# Calculated surface energy, density of states near the Fermi level and work function of films with (11-20) faces

We consider 11 films with (11-20) faces. Their surface energy, density of states near the Fermi level and work function were calculated at the PBE level with CP2K and are listed in the table.

| crystal | crystal structure | film | surface energy (J/m²) | DOS within 0.2 eV of the Fermi level (states/eV per atom) | work function (eV) |
|---|---|---|---|---|---|
| AgSnSe2(11-20) | R-3m | 6.1 Å | 0.36 | 0.254 | 4.7 |
| ScNb(11-20) | WC type | 7.7 Å | 1.41 | 1.577 | 3.1 |
| ZrNbC2(11-20) | R-3m | 8.1 Å | 3.10 | 0.292 | 3.5 |
| PtAs2(11-20) | CdI2 type | 3.6 Å | 0.37 | 0.432 | 5.0 |
| Ta2SeC(11-20) | P-6m2 | 9.5 Å | 1.54 | 0.422 | 4.0 |
| MoSiC2(11-20) | R3m | 7.8 Å | 1.82 | 0.462 | 4.6 |
| SiGe6C(11-20) | P3m1 | 5.8 Å | 0.69 | 0.398 | 4.8 |
| CoPtSi4(11-20) | R-3m | 5.8 Å | 1.40 | 0.464 | 4.9 |
| Al4CoRh(11-20) | R-3m | 8.1 Å | 1.41 | 0.465 | 4.5 |
| MnCuSe2(11-20) | R-3m | 3.7 Å | 0.25 | 0.335 | 5.4 |
| Ru(11-20) | hcp | 9.5 Å | 3.47 | 1.425 | 4.6 |

Among these crystals, MnCuSe2(11-20) has the largest work function, 5.4 eV, and ScNb(11-20) the smallest, 3.1 eV. Crystals with a higher surface energy tend to have a smaller work function, although the trend is not strict. Compared with ScNb(11-20), Ru(11-20) has a higher surface energy (3.47 J/m² versus 1.41 J/m²) but a work function that is larger (4.6 eV versus 3.1 eV), contrary to the general tendency.